For 10 crystals of four elements, the table shows the maximum atomic spin moments. These were obtained from r2SCAN calculations in VASP. The structures used here come from an earlier relaxation with PBE+U. The column with the mean atomic mass is not a computed result. It is derived from the formula.

| crystal | structure | max. spin moment of an atom (μB) | mean atomic mass (u) |
|---|---|---|---|
| Ba5Mn2BiO10 | I4/mmm | 3.4 | 64.7 |
| Ba6Y2Cr4O15 | C2 | 2.8 | 53.7 |
| NaMn2BiO4 | P4/nmm | 4.4 | 50.7 |
| YTlNi6O8 | Pm-3 | 1.1 | 48.3 |
| CdFeAgF6 | P321 | 4.3 | 43.3 |
| Mn4Co3HgO12 | Im-3 | 3.5 | 39.5 |
| RbKFe2F6 | P4/mmm | 3.7 | 35.0 |
| KFeSe2O8 | P321 | 4.2 | 31.7 |
| FeNiSi2O6 | C2/c | 3.6 | 26.7 |
| MgAl8Co3O16 | P-4m2 | 2.6 | 24.0 |

The maximum atomic spin moment is largest for NaMn2BiO4, with 4.4 μB. It is smallest for YTlNi6O8, with 1.1 μB. In this table, the mean atomic mass and the maximum atomic spin moment show no clear relation.